Results for crystals with the cubic Laves structure: densities of states near the Fermi level

This table holds calculated densities of states near the Fermi level for 10 crystals with the cubic Laves structure. The calculations used PBE and were run in FLEUR. I took the structures from an earlier relaxation with PBEsol. Mean atomic masses are taken from the formulas and are not calculated results.

\begin{tabular}{lrr}
\hline
crystal & mean atomic mass (u) & DOS within 0.2 eV of the Fermi level (states/eV per atom) \\
\hline
V2W & 95 & 0.5 \\
LuNi2 & 97 & 0.6 \\
MgZn2 & 52 & 0.2 \\
CaNi2 & 52 & 0.9 \\
NaHg2 & 141 & 0.4 \\
LaMg2 & 63 & 0.9 \\
SrPt2 & 159 & 0.7 \\
YIr2 & 158 & 0.6 \\
YPt2 & 160 & 0.6 \\
NaAg2 & 80 & 0.3 \\
\hline
\end{tabular}

Knowing the mean atomic mass of a crystal in this set says little about its density of states near the Fermi level.